Results for crystals that contain tantalum: electron mean free path at 300 K, maximum zone-centre phonon frequency without LO shift and c-axis phonon-limited resistivity at 300 K

Each row gives electron mean free path at 300 K, maximum zone-centre phonon frequency without LO shift and c-axis phonon-limited resistivity at 300 K for one of 9 crystals that contain tantalum. The values come from r2SCAN calculations in the unnamed code.

```
crystal           electron mean free path at 300 K (nm)  max. phonon at Γ, no LO shift (cm⁻¹)  c-axis phonon-limited resistivity at 300 K (μΩ cm)
Ta2Al3Co (R-3m)                                     3.8                                 557.4                                                33.4
TiTaCN (P3m1)                                       8.0                                 739.8                                                18.3
TaSiC2 (P6_3mc)                                     4.2                                 721.7                                                23.9
Ta2NbCN2 (P-6m2)                                    6.7                                 674.1                                                97.8
TiTaRe2 (P4mm)                                     11.6                                 309.4                                                12.1
TaSiC2 (R-3m)                                       5.9                                 751.4                                                17.9
TaVC2 (R3m)                                         4.8                                 659.0                                                32.6
Ta2C (CdI2 type)                                   17.7                                 654.2                                                12.0
TaWC (P3m1)                                         9.6                                 661.2                                                10.1
```

- In this table the maximum zone-centre phonon frequency without LO shift and the electron mean free path at 300 K show no clear relation.
- The maximum zone-centre phonon frequency without LO shift is 659.0 cm⁻¹ for TaVC2 and 654.2 cm⁻¹ for Ta2C, almost equal. The electron mean free path at 300 K, however, is 4.8 nm and 17.7 nm.
- The highest maximum zone-centre phonon frequency without LO shift is found for TaSiC2 (R-3m), with 751.4 cm⁻¹. The lowest is found for TiTaRe2, with 309.4 cm⁻¹.